Calculated mean nearest-neighbour distance, band gap, formation energy and density of crystals that contain aluminium

Table below has 6 crystals that contain aluminium. Columns: mean nearest-neighbour distance, band gap, formation energy and density. All values calculated with PBE+D3(BJ) in VASP 6.6.1.

\begin{tabular}{lrrrrr}
\hline
crystal & structure & mean nearest-neighbour distance (Å) & band gap (eV) & formation energy (eV/atom) & density (g/cm³) \\
\hline
AlB5P2N4 & Amm2 & 1.56 & 0.3 & -0.38 & 2.327 \\
AlBiS3 & P3m1 & 2.43 & 1.5 & -0.72 & 4.668 \\
Al3GaB4N8 & Pmm2 & 1.58 & 2.2 & -0.64 & 2.958 \\
Al2PN & Amm2 & 1.96 & 0.0 & -0.47 & 2.889 \\
ScAl2B3N6 & Amm2 & 1.62 & 1.9 & -0.75 & 3.212 \\
Al2GaB3P3N3 & P-62m & 1.83 & 0.2 & -0.33 & 2.809 \\
\hline
\end{tabular}

Largest value of formation energy is for Al2GaB3P3N3 (-0.33 eV/atom). Smallest is for ScAl2B3N6 (-0.75 eV/atom). Trend: higher density, lower formation energy. It holds for most rows, not all. AlBiS3 is an exception with respect to ScAl2B3N6. Its density is higher (4.668 g/cm³ against 3.212 g/cm³), but its formation energy is higher (-0.72 eV/atom against -0.75 eV/atom). Average formation energy: -0.39 eV/atom over the 3 crystals that contain phosphorus, -0.70 eV/atom over all others.